## Table of transverse speed of sound, Young's modulus and formation energy for crystals of two elements

For 10 crystals of two elements we computed the transverse speed of sound, Young's modulus and formation energy with r2SCAN in VASP 6.6.1, and the results are collected in the table.

```
crystal    structure  transverse speed of sound (km/s)  Young's modulus (GPa)  formation energy (eV/atom)
TaIr5           C2/m                              3.07                    507                     -0.3881
OsRe7          P-6m2                              3.04                    507                     -0.0323
TaSi            Cmmm                              2.97                    252                     -0.2151
CoSi       CsCl type                              3.55                    229                     -0.3509
PtSb2           Pa-3                              2.57                    176                     -0.5411
SiGe              Cm                              4.02                    152                      0.0130
TaS4          P4/mcc                              3.26                    140                     -0.6343
AlAs            Pa-3                              3.53                    122                     -0.4537
SrO      zinc blende                              1.88                     39                     -2.8011
CaCl2           Pnnm                              2.49                     35                     -2.7194
```

There is a tendency in the table: a higher formation energy mostly comes with a higher Young's modulus. Compare SiGe with TaIr5. Although SiGe has a higher formation energy (0.0130 eV/atom versus -0.3881 eV/atom), its Young's modulus is lower (152 GPa versus 507 GPa). The highest formation energy belongs to SiGe (0.0130 eV/atom), the lowest formation energy to SrO (-2.8011 eV/atom).